The table below lists the minimum direct gap and density of 8 crystals of space group R3m that contain oxygen, calculated with PBE in Quantum ESPRESSO 7.5.

\begin{tabular}{lrr}
\hline
crystal & minimum direct gap (eV) & density (g/cm³) \\
\hline
MgZn3SnO6 & 0.2 & 5.3 \\
MgSn4O5 & 0.5 & 4.9 \\
MgZn7O8 & 0.8 & 5.1 \\
BaTiO3 & 3.1 & 5.7 \\
HfPbO3 & 3.1 & 9.8 \\
ZrHfGeSnO6 & 3.2 & 6.3 \\
ScBiO3 & 3.5 & 6.7 \\
SrHfO2F2 & 4.7 & 6.8 \\
\hline
\end{tabular}

The upper end of the density range was 9.8 g/cm³, for HfPbO3. The lower end was 4.9 g/cm³, for MgSn4O5. As a rule, where the minimum direct gap was larger, the density was higher too. Against the tendency, ScBiO3 shows a larger minimum direct gap than HfPbO3 (3.5 eV vs. 3.1 eV), while its density is lower (6.7 g/cm³ vs. 9.8 g/cm³).